### Results for crystals of three elements: band gap, volume per atom, formation energy and density

For 6 crystals of three elements, the band gap, volume per atom, formation energy and density were calculated with r2SCAN, using VASP 6.6.1, and are collected in the table.

| crystal | structure | band gap (eV) | volume per atom (Å³) | formation energy (eV/atom) | density (g/cm³) |
|---|---|---|---|---|---|
| Y2MgC2 | P-6m2 | 0.00 | 18.356 | 0.05 | 4.09 |
| WSiAs | P4/nmm | 0.00 | 15.440 | −0.05 | 10.28 |
| Na5Cd2As3 | I4/mmm | 0.44 | 23.356 | −0.47 | 4.01 |
| Mg3SiO | Imma | 0.00 | 14.562 | −1.14 | 2.67 |
| Ti5NbN6 | P-3m1 | 0.00 | 9.728 | −1.84 | 5.92 |
| Y3CF5 | P-62m | 1.56 | 14.425 | −3.17 | 4.78 |

Crystals with a larger volume per atom mostly have a higher formation energy as well. An exception is seen for Na5Cd2As3 and Y2MgC2: Na5Cd2As3 has the larger volume per atom of the two (23.356 Å³ against 18.356 Å³), yet its formation energy is lower (−0.47 eV/atom against 0.05 eV/atom). A similar volume per atom, 14.562 Å³ for Mg3SiO and 14.425 Å³ for Y3CF5, is accompanied by a clearly different formation energy: −1.14 eV/atom and −3.17 eV/atom respectively. The volume per atom is largest for Na5Cd2As3 and smallest for Ti5NbN6, with values of 23.356 Å³ and 9.728 Å³ respectively.